Given below are change in volume per atom, distance to the site's neighbours and substitution energy of 10 point defects in crystals that contain palladium, as calculated with r2SCAN using GPAW.

```
crystal,crystal structure,defect,change in volume (%),mean distance to neighbours (Å),substitution energy (eV)
SrPd2Ge2,I4/mmm,"La-doped, cell of 25 atoms",-0.44,3.4138,-0.7
SrPd2As2,I4/mmm,"La-doped, cell of 25 atoms",-0.31,3.3567,-0.7
Y2NiPdBi2,R3m,"Au-doped, cell of 24 atoms",2.44,2.9415,0.0
Li2CdPd,Heusler,"Sb-doped, cell of 32 atoms",3.14,2.7684,-0.2
PdSe2,Pa-3,"Te-doped, cell of 24 atoms",1.46,2.6378,0.0
Ga5Pd,I4/mcm,"Ni-doped, cell of 24 atoms",-1.87,2.5754,0.5
CaPd2Si2,I4/mmm,"As-doped, cell of 25 atoms",0.84,2.5676,-0.2
Pd2Si,antifluorite,"Au-doped, cell of 24 atoms",1.08,2.5274,1.2
PdIrGe,P4/nmm,"Ga-doped, cell of 24 atoms",0.00,2.5044,0.2
PdPtTe2Se2,Pm,"P-doped, cell of 24 atoms",-1.60,2.3909,0.5
```

A tendency is seen: as the substitution energy rises, the distance to the site's neighbours mostly falls. The trend is not followed by Au-doped Y2NiPdBi2 and As-doped CaPd2Si2. The substitution energy of Au-doped Y2NiPdBi2 is higher (0.0 eV, against −0.2 eV for As-doped CaPd2Si2), while the distance to the site's neighbours of Au-doped Y2NiPdBi2, at 2.9415 Å, is larger than the 2.5676 Å of As-doped CaPd2Si2.

Only neutral defects are treated, and their energies refer to atoms exchanged with the pure elements.